Crystals that contain oxygen and their onset of strong absorption and extinction coefficient at 193 nm

We worked through 8 crystals that contain oxygen in VASP 6.6.1, computing the onset of strong absorption and extinction coefficient at 193 nm of each with TM, and the results went into the table below.

| crystal | structure | onset of absorption above 10 per μm (eV) | extinction coefficient at 193 nm |
|---|---|---|---|
| ZrGeO3 | cubic perovskite | 2.48 | 1.54 |
| Ca2ZrTiO6 | P4/mmm | 3.37 | 1.68 |
| GeSiO3 | cubic perovskite | 3.43 | 1.68 |
| ZrTiPb2O6 | P4/mmm | 3.05 | 2.01 |
| TiGeO3 | cubic perovskite | 2.82 | 2.24 |
| GeSnO3 | cubic perovskite | 2.93 | 1.24 |
| Sr2ZrTiO6 | P4/mmm | 3.23 | 1.24 |
| HfGeO3 | cubic perovskite | 2.53 | 1.49 |

Put side by side, onset of strong absorption and extinction coefficient at 193 nm showed no clear relation for these crystals. The 4 crystals that contain titanium had a mean extinction coefficient at 193 nm of 1.79, compared with 1.49 for the others.